The elastic constant C11, transverse speed of sound, elastic constant C13 and minimum optical phonon frequency shown for the following 18 crystals of three elements were obtained by calculation, with PET-MAD-S 1.6 as the method and UPET as the code.

```
crystal,C11 (GPa),transverse speed of sound (km/s),C13 (GPa),min. optical phonon at Γ (cm⁻¹)
VW2N3 (R32),529.94,3.367,201.80,167
Pt5PbSb (P4/mmm),190.53,1.376,125.12,50
ScGaAs2 (R-3m),134.68,2.068,59.83,117
Ga5Sb4As (I-4m2),100.22,2.428,37.03,50
PtRhIr2 (P4mm),473.73,2.714,174.60,84
Hf4TaN5 (I4/mmm),397.14,2.800,101.37,51
Cu2PBr (R3m),67.72,1.704,58.91,57
ZnCdSe2 (R3m),81.92,1.924,36.11,43
CdHgS2 (P3m1),77.88,1.499,42.34,29
Zr3Ge3N8 (R-3m),323.56,3.622,135.39,117
Ge2PbSe3 (P-3m1),96.06,2.211,41.81,-81
In2TeSe (P4/mmm),64.04,1.727,24.51,-70
MgCu2Se2 (P-4m2),104.21,2.235,51.04,72
Hg3SeS2 (I-4m2),73.42,1.287,46.86,22
HfGeN2 (P4/mmm),383.83,3.339,114.35,-228
B3PN2 (I-4m2),423.04,7.947,200.28,374
Tl3SbTe3 (R3m),20.36,0.846,11.54,20
ScVC2 (R-3m),431.14,5.982,113.85,131
```

On the whole, the elastic constant C13 and the minimum optical phonon frequency rise together: a higher elastic constant C13 mostly goes with a higher minimum optical phonon frequency. The trend does not hold for HfGeN2 and Ga5Sb4As. Although HfGeN2 has a higher elastic constant C13 (114.35 GPa versus 37.03 GPa), its minimum optical phonon frequency is lower, at -228 cm⁻¹ compared with 50 cm⁻¹. On average, the minimum optical phonon frequency is -64 cm⁻¹ for the 3 crystals that contain germanium, and 80 cm⁻¹ for the rest. When reading the phonon frequencies in this table, treat a negative value as an imaginary frequency. It indicates that this form of the structure is not stable.